The following table contains calculated band gaps for 6 crystals of space group P-4m2 that contain phosphorus. The calculations were done with B3PW91 in PySCF. Prior to these calculations, the crystal structures were relaxed with PBE. The mean atomic mass follows from the formula alone and is not a result of the calculations.

| crystal | mean atomic mass (u) | band gap (eV) |
|---|---|---|
| Ga2AsP | 61 | 1.9 |
| Al2SbP | 52 | 1.7 |
| GaAlP2 | 40 | 2.8 |
| In2AsP | 84 | 0.8 |
| Al2AsP | 40 | 2.5 |
| AlInP2 | 51 | 2.8 |

As a rule, though with some exceptions, I find a smaller band gap for crystals whose mean atomic mass is higher. For AlInP2 and Al2AsP, the trend is reversed: AlInP2 has the higher mean atomic mass of the two (51 u and 40 u), but the band gap of AlInP2 (2.8 eV) is larger than that of Al2AsP (2.5 eV). For the series Al2AsP 2.5 eV, Ga2AsP 1.9 eV, In2AsP 0.8 eV, in which a single element moves down its group, I find a band gap that decreases at each step.